**Crystals that contain phosphorus: formation energy, band gap and volume per atom**

Given: the formation energy, band gap and volume per atom of 10 crystals that contain phosphorus, as calculated with PBE in VASP 6.6.1.

```
crystal     structure  formation energy (eV/atom)  band gap (eV)  volume per atom (Å³)
WP2              Pa-3                      0.3659           0.00                 17.40
Al5GaP5N           Cm                     -0.5664           0.84                 18.86
Al3In5P4N4       P3m1                     -0.1498           0.00                 18.86
Cd3Cu3P4        P-42m                      0.1620           0.00                 19.82
Si5GeP8            Cc                      0.0092           0.57                 20.87
Li3LaBiP         P3m1                     -0.8504           0.21                 21.11
AlGa2InP4        Aem2                     -0.4163           1.55                 22.11
CuPbP2          I-42d                      0.1431           0.00                 22.92
GaIn5P6         P-4m2                     -0.2504           0.52                 25.47
In5As4P           R3m                     -0.2346           0.00                 28.98
```

Where the formation energy is higher, the band gap tends to be smaller. Compare Si5GeP8 and Li3LaBiP: Si5GeP8 has the higher formation energy (0.0092 eV/atom, -0.8504 eV/atom), but the larger band gap (0.57 eV, 0.21 eV). Averaged over the 3 crystals that contain gallium, the band gap is 0.97 eV, against 0.11 eV for the others. Band gaps calculated with PBE are usually smaller than measured ones. With PBE, volumes usually come out slightly too large and densities slightly too low.